**Table of maximum gap near the Fermi level and maximum atomic spin moment for point defects in crystals that contain oxygen**

For 11 point defects in crystals that contain oxygen, maximum gap near the Fermi level and maximum atomic spin moment were calculated with RPBE using GPAW and are tabulated below. All calculations used structures relaxed earlier with PBEsol.

```
crystal    crystal structure                             defect  max. gap near the Fermi level (eV)  max. spin moment of an atom (μB)
ScTaO4                    Pc       Ta vacancy, cell of 23 atoms                                2.66                               0.6
Li2NbBiO6                 R3       Bi vacancy, cell of 39 atoms                                0.90                               0.5
Ba2TiPbO6              Fm-3m                            16.7% N                                0.32                               0.3
TiO2                P4_2/mnm   F interstitial, cell of 25 atoms                                1.04                               0.3
LiCoO2                  R-3m         Ge-doped, cell of 28 atoms                                1.03                               0.2
SrAs2O6                P-31m         Sn-doped, cell of 27 atoms                                3.47                               0.0
AlH6ClO4                C2/c          S-doped, cell of 48 atoms                                4.04                               0.5
SiGeO4                C222_1         Ag-doped, cell of 24 atoms                                1.87                               0.1
RbCuO                 I4/mmm                              25% N                                0.57                               0.2
Li2H2SeO5               P2_1                               5% N                                2.46                               0.3
Li3TaO4               Pmn2_1  Ta interstitial, cell of 33 atoms                                2.95                               0.4
```

The maximum gap near the Fermi level ranges from 0.32 eV for Ba2TiPbO6 with 16.7% N to 4.04 eV for S-doped AlH6ClO4. Across the table, maximum atomic spin moment and maximum gap near the Fermi level vary without a clear relation.